Listed below are 17 point defects in crystals that contain silicon together with their defect formation energy and outward shift of the neighbours. Each value comes from a calculation with PBE in VASP 6.6.1.

\begin{tabular}{lrrrr}
\hline
crystal & crystal structure & defect & defect formation energy (eV) & mean outward shift of neighbours (Å) \\
\hline
Si3GeSnC3 & P3m1 & C vacancy (next to 1 Si), cell of 31 atoms & -1.2 & -0.339 \\
TaSiC2 & P6\_3mc & Ta-on-Si antisite, cell of 32 atoms & 0.2 & 0.122 \\
TiNbSi4 & Amm2 & Ti-on-Si antisite (site 3 of 4), cell of 30 atoms & 0.5 & 0.051 \\
VCo2MoSi2 & P-4m2 & Co-on-V antisite, cell of 24 atoms & 0.7 & 0.096 \\
PdRuSi4 & R-3m & Si vacancy (10-fold site), cell of 23 atoms & 1.3 & 0.001 \\
Ti2CoNiSi2 & Pmn2\_1 & Ni-on-Ti antisite (site 2 of 2), cell of 24 atoms & 1.7 & -0.022 \\
Co3NiSi8 & Cmmm & Co vacancy (site 2 of 2), cell of 23 atoms & 2.7 & -0.038 \\
W3MoSi8 & Cmmm & W vacancy (site 2 of 2), cell of 35 atoms & 3.0 & -0.045 \\
Si3Ge2SnN8 & Pm & Sn-on-Si antisite (site 3 of 3), cell of 28 atoms & 3.1 & 0.212 \\
Co4Si3Ge & R3 & Si-on-Co antisite (next to 6 Co, 1 Ge and 6 Si), cell of 32 atoms & 3.3 & 0.018 \\
Si & diamond & Si vacancy, cell of 31 atoms & 3.8 & -0.089 \\
TiTaSi2C4 & P3m1 & Ta vacancy, cell of 31 atoms & 4.0 & 0.095 \\
Ni2SiO4 & spinel & O vacancy, cell of 27 atoms & 4.6 & -0.007 \\
Si3GeSn2N8 & Pm & N vacancy (site 8 of 8), cell of 27 atoms & 4.6 & -0.013 \\
Si5GeN8 & Pm & N vacancy (site 6 of 8), cell of 27 atoms & 5.2 & -0.103 \\
Si5SnC6 & P31m & Si vacancy (site 1 of 2), cell of 35 atoms & 7.8 & 0.146 \\
Si3GeO8 & C2/m & Si vacancy (site 2 of 2), cell of 35 atoms & 13.7 & 0.121 \\
\hline
\end{tabular}

There is no clear connection between the defect formation energy and the outward shift of the neighbours of these crystals.

For these defects, which are neutral, the energies are based on exchanging atoms with the pure elements.